## Table of effective hole masses for crystals of two elements

The effective hole masses in this table belong to 7 crystals of two elements and result from calculations with TPSS in Quantum ESPRESSO. A separate PBEsol relaxation fixed the crystal structures before this step. The column with the mean atomic mass follows from the formula and does not depend on the calculations.

| crystal | structure | mean atomic mass (u) | hole mass (mₑ) |
|---|---|---|---|
| MgS | wurtzite | 28.18 | 0.715 |
| BP | zinc blende | 20.89 | 0.289 |
| SiC | P6_3mc | 20.05 | 0.631 |
| NaH | rock salt | 12.00 | 1.534 |
| CsI | CsCl type | 129.91 | 0.905 |
| CaF2 | fluorite | 26.02 | 1.961 |
| CuCl | wurtzite | 49.50 | 1.032 |

The effective hole mass ranges from 0.289 mₑ for BP up to 1.961 mₑ for CaF2. Knowing the mean atomic mass of a crystal here tells you little about its effective hole mass.